# Table of maximum atomic spin moment, change in volume per atom and maximum gap near the Fermi level for point defects in crystals that contain silicon

The table below lists the maximum atomic spin moment, change in volume per atom and maximum gap near the Fermi level of 8 point defects in crystals that contain silicon, calculated with PBEsol in VASP.

| crystal | crystal structure | defect | max. spin moment of an atom (μB) | change in volume (%) | max. gap near the Fermi level (eV) |
|---|---|---|---|---|---|
| SiO2 | C2/c | 12.5% N | 0.530 | 3.49 | 4.1 |
| Si2N2O | Cmc2_1 | P-doped, cell of 30 atoms | 0.342 | 1.99 | 3.2 |
| Si3N4 | Fd-3m | 3.12% C | 0.248 | 0.60 | 2.5 |
| Si2GeSnO8 | P1 | Al-doped, cell of 24 atoms | 0.221 | 3.96 | 3.0 |
| Si2SnO6 | C2 | Sb-doped, cell of 36 atoms | 0.220 | 1.26 | 1.7 |
| TiSiC2 | P3m1 | P-doped, cell of 48 atoms | 0.170 | 2.34 | 0.9 |
| La2Si3N4O3 | P-42_1m | 16.7% B | 0.138 | -2.56 | 2.5 |
| SiGe3O8 | R-3 | Ga-doped, cell of 24 atoms | 0.071 | 1.02 | 1.8 |

With 0.530 μB, the maximum atomic spin moment of SiO2 with 12.5% N is the largest in this table. The maximum atomic spin moment of Ga-doped SiGe3O8, 0.071 μB, is the smallest. In most cases, the crystals whose maximum gap near the Fermi level is larger are also those whose maximum atomic spin moment is larger. One exception is La2Si3N4O3 with 16.7% B, whose maximum gap near the Fermi level of 2.5 eV is larger than the 1.7 eV of Sb-doped Si2SnO6, whilst its maximum atomic spin moment, 0.138 μB, is smaller than 0.220 μB.